### Values of volume per atom and c-axis product of resistivity and mean free path for crystals that contain indium

The following table covers 6 crystals that contain indium. It shows their calculated volume per atom and c-axis product of resistivity and mean free path, obtained with PBE in VASP 6.6.1.

```
crystal  structure  volume per atom (Å³)  c-axis product of resistivity and mean free path (×10⁻¹⁶ Ω m²)
In3Ag        P-6m2                  24.6                                                             9.8
In2Ag         R-3m                  23.8                                                             9.9
In3Ag       P4/mmm                  24.3                                                            12.1
InCu2Sb      P-6m2                  19.4                                                            14.5
InNi2Sb      P-6m2                  17.6                                                            20.7
Li3In2        R-3m                  19.2                                                            23.3
```

Sorting the rows by volume per atom reveals a pattern. Crystals whose volume per atom is larger tend to have a c-axis product of resistivity and mean free path that is smaller, though not in every case. Not every pair fits. Compare In3Ag (P4/mmm) (volume per atom 24.3 Å³, c-axis product of resistivity and mean free path 12.1 ×10⁻¹⁶ Ω m²) with In2Ag (volume per atom 23.8 Å³, c-axis product of resistivity and mean free path 9.9 ×10⁻¹⁶ Ω m²). The volume per atom is larger for In3Ag (P4/mmm), and yet the c-axis product of resistivity and mean free path is larger. It helps to look at a subset. Among the crystals, 3 contain silver. Their mean c-axis product of resistivity and mean free path is 10.6 ×10⁻¹⁶ Ω m², against 19.5 ×10⁻¹⁶ Ω m² for the remaining ones. Compare InCu2Sb with Li3In2. With a volume per atom of 19.4 Å³ and 19.2 Å³, the two are close. With a c-axis product of resistivity and mean free path of 14.5 ×10⁻¹⁶ Ω m² and 23.3 ×10⁻¹⁶ Ω m², they are not. The volumes here come from PBE. Such volumes are usually a little too large, so the densities are a little too low.